# Volume per atom and maximum atomic spin moment in crystals of three elements

Here we collect the volume per atom and maximum atomic spin moment of 18 crystals of three elements. The values come from calculations with PBE, run in VASP.

```
crystal     structure  volume per atom (Å³)  max. spin moment of an atom (μB)
SmAlGe         I4_1md                 22.99                               5.4
Mg8Sc2Fe       P4/mmm                 22.28                               2.3
SrNiAs          P2_13                 21.86                               0.0
Ba3Ni4Ge16     I4/mmm                 20.31                               0.0
LaV6Sn5          R-3m                 18.96                               0.0
VCdAg4         Cmc2_1                 18.61                               2.7
Y3FeIr5           R-3                 18.29                               2.9
Mg4Ga6Ni5         R3m                 16.53                               0.0
LuCo6Sn6       P6/mmm                 16.42                               0.0
Ta4Fe2B         Fd-3m                 14.61                               1.3
InNi2Re       Heusler                 14.14                               1.1
LiNiP2         P2_1/c                 14.10                               0.0
Mn5Cu4As4        C2/m                 14.08                               3.3
Zr3Co3C5     P6_3/mmc                 11.20                               0.0
TaVC2            Pmm2                 10.57                               0.7
GaFeO3            R32                 10.36                               4.0
ZnNi2O4        spinel                 10.14                               0.8
VCoC2            Pnma                  8.14                               0.0
```

Compare LiNiP2 and Mn5Cu4As4. Their volume per atom is almost equal, at 14.10 Å³ and 14.08 Å³. Their maximum atomic spin moment differs, at 0.0 μB and 3.3 μB. In this set, the maximum atomic spin moment does not follow the volume per atom in any clear way. We can split the table in two. The 3 crystals that contain cobalt average 0.0 μB in maximum atomic spin moment. The others average 1.6 μB. PBE typically overestimates volumes a little. As a result, densities are slightly low.